Crystals of space group I4mm that contain tin: elastic constant C44 and volume per atom

The 6 crystals of space group I4mm that contain tin in the table below were treated with PET-OMAD-S in UPET, and their calculated elastic constant C44 and volume per atom are listed.

| crystal | C44 (GPa) | volume per atom (Å³) |
|---|---|---|
| Cu2AuPdSn2 | 33 | 16.97 |
| SrMg2InSn | 27 | 27.25 |
| CuAgSn | 25 | 17.31 |
| Cu2AgAuSn2 | 11 | 17.68 |
| La2Sc2SiSn | 8 | 26.24 |
| WSnS5 | 1 | 29.42 |

Cu2AuPdSn2 shows the highest elastic constant C44 (33 GPa) and WSnS5 the lowest (1 GPa). The volume per atom broadly decreases as the elastic constant C44 increases across the table. This tendency is not without exceptions. SrMg2InSn has a higher elastic constant C44 than Cu2AgAuSn2 (27 GPa against 11 GPa), yet its volume per atom is larger (27.25 Å³ against 17.68 Å³). Crystals that contain copper, of which there are 3, show a mean elastic constant C44 of 23 GPa, against 12 GPa for the rest of the table.